Using VASP at the mBJ level, I obtained the minimum direct gaps of 10 crystals that contain nitrogen, as listed below. I did not relax the structures again, as this had been done beforehand with PBE. I obtained the mean atomic mass from the formula of each crystal, not from the calculations.

```json
[
  {"crystal": "Mg3N2O8 (P2_1/c)", "mean atomic mass (u)": 17.61, "minimum direct gap (eV)": 7.744},
  {"crystal": "YAlGaN3 (P3m1)", "mean atomic mass (u)": 37.94, "minimum direct gap (eV)": 2.397},
  {"crystal": "TiSi2N4 (I-42d)", "mean atomic mass (u)": 22.87, "minimum direct gap (eV)": 2.664},
  {"crystal": "Sr4N2O (I4/mmm)", "mean atomic mass (u)": 56.36, "minimum direct gap (eV)": 0.976},
  {"crystal": "ScAlN2 (P3m1)", "mean atomic mass (u)": 24.99, "minimum direct gap (eV)": 4.144},
  {"crystal": "InAlN2 (Pna2_1)", "mean atomic mass (u)": 42.45, "minimum direct gap (eV)": 2.519},
  {"crystal": "Ga2InN3 (R3)", "mean atomic mass (u)": 49.38, "minimum direct gap (eV)": 1.816},
  {"crystal": "Lu2AlGa2N5 (I4mm)", "mean atomic mass (u)": 58.64, "minimum direct gap (eV)": 2.011},
  {"crystal": "La3Si2N3O4 (Immm)", "mean atomic mass (u)": 48.24, "minimum direct gap (eV)": 2.610},
  {"crystal": "Si2GeN4 (P2_1/m)", "mean atomic mass (u)": 26.40, "minimum direct gap (eV)": 4.873}
]
```

In this table Mg3N2O8 has the largest minimum direct gap, 7.744 eV, and Sr4N2O the smallest, 0.976 eV. The mean atomic mass and the minimum direct gap tend to move in opposite directions: where the mean atomic mass is higher, the minimum direct gap is mostly smaller. I note an exception in La3Si2N3O4 and YAlGaN3: La3Si2N3O4 has the higher mean atomic mass (48.24 u, against 37.94 u for YAlGaN3), while its minimum direct gap of 2.610 eV is larger than the 2.397 eV of YAlGaN3. The same happens for Si2GeN4 and TiSi2N4. Of the two, Si2GeN4 has the higher mean atomic mass (26.40 u, compared with 22.87 u for TiSi2N4), and still its minimum direct gap, 4.873 eV, is larger than the 2.664 eV I get for TiSi2N4.